Listed below are 6 sheets that contain bismuth with their electron affinity and ionisation energy, as computed with HSE06@PBE in GPAW. Structural relaxation preceded these calculations and was performed with rev-vdW-DF2.

| crystal | form | electron affinity (eV) | ionisation energy (eV) |
|---|---|---|---|
| SnBiSbTe4 | 2 layers | 4.2 | 4.86 |
| GeSnBi4Te8 | 2 layers | 4.2 | 5.02 |
| Sn2BiSb3Te8 | 2 layers | 4.2 | 4.77 |
| GeBiSbTe4 | single layer | 3.9 | 5.17 |
| GeBi2Te4 | parallel, Te over a deeper Te | 4.0 | 5.01 |
| Ge2Bi3SbTe8 | single layer | 4.0 | 5.31 |

The table shows a tendency for the electron affinity and the ionisation energy to vary in opposite directions. GeSnBi4Te8 departs from this tendency: its electron affinity is larger than that of GeBi2Te4 (4.2 eV against 4.0 eV), yet its ionisation energy is higher (5.02 eV against 5.01 eV). The ionisation energy ranges from 4.77 eV for Sn2BiSb3Te8 to 5.31 eV for Ge2Bi3SbTe8. The 3 crystals that contain tin have a mean ionisation energy of 4.88 eV, the others a mean of 5.16 eV.